# Crystals of two elements: density and mean nearest-neighbour distance

Calculations with r2SCAN0 in the unnamed code supply the density and mean nearest-neighbour distance of 6 crystals of two elements, and these values make up the table below.

```
crystal  structure  density (g/cm³)  mean nearest-neighbour distance (Å)
Cu2Se        Pn-3m            4.862                               2.2525
Al4C3         R-3m            3.018                               1.9538
SnO2        rutile            7.082                               2.0410
WO3         P4/nmm            7.039                               1.7995
Cu2O         Pn-3m            6.189                               1.8404
Ga4C3         R-3m            6.163                               1.9977
```

No consistent connection between the density and the mean nearest-neighbour distance can be discerned in these data. The largest mean nearest-neighbour distance in the table belongs to Cu2Se (2.2525 Å), the smallest to WO3 (1.7995 Å).